**Table: effective hole mass and effective electron mass of crystals of space group I-4m2**

The table lists effective hole mass and effective electron mass for 10 crystals of space group I-4m2, calculated with PBEsol in SIESTA 5.4.2. Unlike the other columns, the mean atomic mass needs no calculation: the formula fixes it.

```
crystal     hole mass (mₑ)  mean atomic mass (u)  electron mass (mₑ)
GaIn4As2P3           0.067                  77.2                0.03
In3AsP2              0.074                  80.2                0.03
AlGa2SbAs2           0.086                  73.0                0.04
AlGa2As3             0.169                  65.2                0.05
ZnCd4Se5             0.171                  91.0                0.07
AlGa2Sb2P            0.115                  73.5                0.18
K5SrCaP3             0.655                  41.6                0.19
Y2GaInN4             0.823                  52.3                0.21
Al2BAsP2             0.290                  33.6                0.31
CdPb4Se5             0.569                 133.6                0.65
```

The effective electron mass and the effective hole mass tend to rise together, with some exceptions. Al2BAsP2 and K5SrCaP3 run against this: Al2BAsP2 has the larger effective electron mass (0.31 mₑ against 0.19 mₑ), yet its effective hole mass is smaller, 0.290 mₑ against 0.655 mₑ. Mean effective electron mass: 0.09 mₑ for the 5 crystals that contain arsenic, 0.26 mₑ for the rest.

Caveat: the calculations say nothing on whether all these crystals can be made, and some are paper crystals only.